Crystals that contain mercury: calculated density, minimum direct gap and effective hole mass

Using VASP with r2SCAN, density, minimum direct gap and effective hole mass were calculated for 14 crystals that contain mercury. The table gives the results.

```json
[
  {"crystal": "Sc2Hg3Sb4 (P-43m)", "density (g/cm³)": 6.812, "minimum direct gap (eV)": 0.7, "hole mass (mₑ)": 0.14},
  {"crystal": "Zn3HgSe4 (P3m1)", "density (g/cm³)": 6.075, "minimum direct gap (eV)": 0.7, "hole mass (mₑ)": 0.28},
  {"crystal": "ZnCdHgSe3 (Cm)", "density (g/cm³)": 6.331, "minimum direct gap (eV)": 0.6, "hole mass (mₑ)": 0.15},
  {"crystal": "Li2HgSiSe4 (I-42m)", "density (g/cm³)": 4.833, "minimum direct gap (eV)": 1.7, "hole mass (mₑ)": 1.36},
  {"crystal": "Cu2HgI4 (I-42m)", "density (g/cm³)": 5.935, "minimum direct gap (eV)": 0.9, "hole mass (mₑ)": 0.52},
  {"crystal": "MgZnHgS3 (P3m1)", "density (g/cm³)": 4.723, "minimum direct gap (eV)": 1.3, "hole mass (mₑ)": 0.45},
  {"crystal": "Mg2Cd3Hg3Te8 (P222)", "density (g/cm³)": 5.961, "minimum direct gap (eV)": 0.9, "hole mass (mₑ)": 0.19},
  {"crystal": "ZnHg2S3 (P3m1)", "density (g/cm³)": 6.539, "minimum direct gap (eV)": 0.4, "hole mass (mₑ)": 0.15},
  {"crystal": "ZnHgS2 (R3m)", "density (g/cm³)": 6.050, "minimum direct gap (eV)": 0.8, "hole mass (mₑ)": 0.26},
  {"crystal": "Zn2CdHg2Te5 (Imm2)", "density (g/cm³)": 6.552, "minimum direct gap (eV)": 0.5, "hole mass (mₑ)": 0.14},
  {"crystal": "AgHgSI (Pmma)", "density (g/cm³)": 6.496, "minimum direct gap (eV)": 1.6, "hole mass (mₑ)": 1.28},
  {"crystal": "Al2HgS4 (I-4)", "density (g/cm³)": 3.994, "minimum direct gap (eV)": 2.6, "hole mass (mₑ)": 1.58},
  {"crystal": "HgPbSe2 (P3m1)", "density (g/cm³)": 6.838, "minimum direct gap (eV)": 0.8, "hole mass (mₑ)": 0.58},
  {"crystal": "Zn2CdHgTe2Se2 (Cmm2)", "density (g/cm³)": 6.186, "minimum direct gap (eV)": 0.6, "hole mass (mₑ)": 0.15}
]
```

A larger effective hole mass tends to come with a larger minimum direct gap in this set. Not every pair fits. ZnHg2S3 has 0.15 mₑ for the effective hole mass and Sc2Hg3Sb4 has 0.14 mₑ, but the minimum direct gap of ZnHg2S3 (0.4 eV) is smaller than that of Sc2Hg3Sb4 (0.7 eV).

Compare Zn3HgSe4 with Mg2Cd3Hg3Te8 as well. The effective hole mass of Zn3HgSe4 is larger (0.28 mₑ vs 0.19 mₑ), while the minimum direct gap of Zn3HgSe4 is smaller (0.7 eV vs 0.9 eV). Mean minimum direct gap: 0.7 eV for the 7 crystals that contain zinc, 1.3 eV for all others.